**Calculated transverse speed of sound, longitudinal speed of sound and Grüneisen parameter of crystals that contain gallium**

The following table gives transverse speed of sound, longitudinal speed of sound and Grüneisen parameter for 17 crystals that contain gallium. The values were obtained with PET-OMAD-S, as implemented in UPET.

```
crystal        structure  transverse speed of sound (km/s)  longitudinal speed of sound (km/s)  Grüneisen parameter at 300 K
Al2GaAs3           I-4m2                             2.944                                 5.2                         0.557
GaAlP2              P3m1                             3.621                                 6.5                         0.571
GaAlAs2              R3m                             2.865                                 5.1                         0.644
Ga4SbAs3           I-42m                             2.613                                 4.5                         0.657
Ga4As3P            P-43m                             2.773                                 4.8                         0.710
AlGaF6               R-3                             3.646                                 5.2                         0.768
GaIn3N4               Cm                             2.931                                 5.6                         0.772
GaP             wurtzite                             3.267                                 5.7                         0.789
GaN             P4_2/mnm                             3.779                                 6.9                         0.819
GaAlN2               R3m                             4.761                                 8.4                         0.825
Ga2PN                R3m                             3.368                                 6.1                         0.971
Ga2InCu3O6          C2/m                             2.889                                 5.9                         0.981
NbGaO4              P2/c                             3.529                                 7.1                         1.282
GaHO2             Pmn2_1                             4.321                                 7.3                         1.359
Al3Ga5Au4          P-43m                             1.377                                 3.5                         1.663
Al3GaAu2           Pn-3m                             1.859                                 4.0                         1.668
Ga2Pt       antifluorite                             1.607                                 3.9                         1.988
```

In this table, the Grüneisen parameter and the transverse speed of sound show no clear relation. Of the crystals listed, Ga2Pt has the largest Grüneisen parameter (1.988) and Al2GaAs3 the smallest (0.557).